# Results for crystals that contain aluminium: volume per atom and density

The values of volume per atom and density shown here for 14 crystals that contain aluminium were obtained from calculations with WC, run in SIESTA. The mean atomic mass in the table comes from the formula of each crystal rather than from the calculations.

| crystal | mean atomic mass (u) | volume per atom (Å³) | density (g/cm³) |
|---|---|---|---|
| LiAlO2 (P4_12_12) | 16 | 10.621 | 2.6 |
| Al4C3 (R-3m) | 21 | 11.636 | 2.9 |
| Li3AlGa2S3O3 (P1) | 28 | 13.121 | 3.5 |
| Al3SbAs2 (Imm2) | 59 | 25.309 | 3.9 |
| Ti3AlGe (Pm-3m) | 49 | 20.039 | 4.0 |
| AlGaAg2Te4 (I-4) | 103 | 30.130 | 5.7 |
| AlCu (CsCl type) | 45 | 12.938 | 5.8 |
| Zr6AlSiC4 (P-6m2) | 54 | 15.337 | 5.9 |
| ScAlGaInN4 (P2/m) | 39 | 10.547 | 6.1 |
| Al2NiAg (R-3m) | 55 | 14.315 | 6.4 |
| AlGaNi2 (Heusler) | 54 | 11.913 | 7.5 |
| TaAlO4 (Pbcn) | 45 | 10.043 | 7.5 |
| AlFeBi2O6 (R3) | 60 | 11.730 | 8.4 |
| YAlPt (P-62m) | 104 | 19.393 | 8.9 |

As a rule, though not without exceptions, the volume per atom is larger for crystals whose mean atomic mass is higher. A departure from this pattern is seen for AlFeBi2O6 and Ti3AlGe. Their mean atomic masses are 60 u and 49 u, so AlFeBi2O6 has the higher mean atomic mass, but the volumes per atom are 11.730 Å³ and 20.039 Å³, so the volume per atom of AlFeBi2O6 is smaller.